**Calculated extinction coefficient at 193 nm and volume per atom: crystals that contain copper**

Here you find 12 crystals that contain copper. For each of them, the extinction coefficient at 193 nm and volume per atom were calculated with PBEsol in VASP, and the table shows the results.

```json
[
  {"crystal": "CdCu2GeSe4 (I-42m)", "extinction coefficient at 193 nm": 2.09, "volume per atom (Å³)": 22.7},
  {"crystal": "ScCuS2 (P-4m2)", "extinction coefficient at 193 nm": 1.48, "volume per atom (Å³)": 20.3},
  {"crystal": "GaInCu2S4 (I-42m)", "extinction coefficient at 193 nm": 2.10, "volume per atom (Å³)": 19.5},
  {"crystal": "CuSeCN (P6_3mc)", "extinction coefficient at 193 nm": 0.90, "volume per atom (Å³)": 19.2},
  {"crystal": "CuCSN (P6_3mc)", "extinction coefficient at 193 nm": 0.73, "volume per atom (Å³)": 16.6},
  {"crystal": "VCu8 (I4/mmm)", "extinction coefficient at 193 nm": 1.89, "volume per atom (Å³)": 11.7},
  {"crystal": "Ca2Cu2AsP (P-6m2)", "extinction coefficient at 193 nm": 1.97, "volume per atom (Å³)": 18.7},
  {"crystal": "CdCu2SiSe4 (I-42m)", "extinction coefficient at 193 nm": 2.07, "volume per atom (Å³)": 22.0},
  {"crystal": "CdCu2SiTe4 (I-42m)", "extinction coefficient at 193 nm": 2.23, "volume per atom (Å³)": 27.4},
  {"crystal": "CdCu2SnSe4 (I-42m)", "extinction coefficient at 193 nm": 2.11, "volume per atom (Å³)": 24.1},
  {"crystal": "CuBS2 (I-42d)", "extinction coefficient at 193 nm": 1.24, "volume per atom (Å³)": 13.8},
  {"crystal": "Ba2Cu2AsP (P-6m2)", "extinction coefficient at 193 nm": 1.72, "volume per atom (Å³)": 23.3}
]
```

Of all crystals in the table, CdCu2SiTe4 has the highest extinction coefficient at 193 nm (2.23), and CuCSN has the lowest extinction coefficient at 193 nm (0.73). If you compare the extinction coefficient at 193 nm and the volume per atom column, you will see that a higher extinction coefficient at 193 nm mostly goes with a larger volume per atom. Not every pair fits. Take GaInCu2S4 (extinction coefficient at 193 nm 2.10, volume per atom 19.5 Å³) and Ba2Cu2AsP (extinction coefficient at 193 nm 1.72, volume per atom 23.3 Å³): GaInCu2S4 has the higher extinction coefficient at 193 nm, yet its volume per atom is smaller. Averaged over the 4 crystals that contain cadmium, the extinction coefficient at 193 nm comes to 2.12. The other crystals average 1.50.